We calculated the densities of 8 crystals of space group P3m1 that contain nitrogen at the PET-OMat-S level with UPET. The values are listed in the table below. The mean atomic mass is fixed by the chemical formula and is therefore not a result of the calculations.

| crystal | mean atomic mass (u) | density (g/cm³) |
|---|---|---|
| Ga8As7N | 68.5 | 5.2 |
| ZrTaNb4N6 | 60.7 | 9.0 |
| AlIn2AsN2 | 59.9 | 5.6 |
| B3SbN2 | 30.4 | 5.1 |
| AlIn4BN6 | 48.4 | 5.9 |
| B6As3P2N | 30.5 | 4.2 |
| HfPbSbN | 130.4 | 9.0 |
| B8Sb3As4N | 47.8 | 5.4 |

A mean density of 5.1 g/cm³ is found for the 4 crystals that contain arsenic, and a mean of 7.2 g/cm³ for all others. As a rule, though not in every case, the mean atomic mass is higher for crystals whose density is higher. A comparison of AlIn4BN6 and Ga8As7N runs against this tendency. AlIn4BN6 has the higher density of the two (5.9 g/cm³ against 5.2 g/cm³), while its mean atomic mass (48.4 u) is lower than that of Ga8As7N (68.5 u). The lower density of Ga8As7N relative to AlIn4BN6, despite its heavier atoms, follows from its larger volume per atom, 21.94 Å³ compared with 13.56 Å³. Since density is mean atomic mass over volume per atom, the extra volume more than offsets the additional mass.